### Calculated mean nearest-neighbour distance, density and density of states near the Fermi level of crystals of space group Pm-3m that contain nitrogen

Listed here are the mean nearest-neighbour distance, density and density of states near the Fermi level of 7 crystals of space group Pm-3m that contain nitrogen, as obtained from PBE calculations run in Quantum ESPRESSO. Mind that the mean atomic mass is not calculated here. It is fixed by the chemical formula.

```
crystal  mean nearest-neighbour distance (Å)  density (g/cm³)  DOS within 0.2 eV of the Fermi level (states/eV per atom)  mean atomic mass (u)
NbSi3N4                               2.1626             4.79                                                       0.44                  29.1
Ti3AlN4                               2.1103             5.01                                                       0.38                  28.3
Zr4CN3                                2.3110             7.05                                                       0.30                  52.4
TiNb3N4                               2.1935             7.52                                                       0.51                  47.8
ZnBi3N                                2.6897             9.57                                                       0.53                 141.3
ZnRu3N                                2.1685             9.89                                                       0.96                  76.5
HgIr3N                                2.2516            18.27                                                       0.85                 158.3
```

The largest mean nearest-neighbour distance in the table belongs to ZnBi3N, at 2.6897 Å. The smallest belongs to Ti3AlN4, at 2.1103 Å. If one sorts the crystals by mean nearest-neighbour distance, the mean atomic mass mostly increases along with it: a larger mean nearest-neighbour distance tends to come with a higher mean atomic mass. The tendency does not hold for Zr4CN3 and ZnRu3N. With 2.3110 Å against 2.1685 Å, Zr4CN3 has the larger mean nearest-neighbour distance, but with 52.4 u against 76.5 u, its mean atomic mass is lower.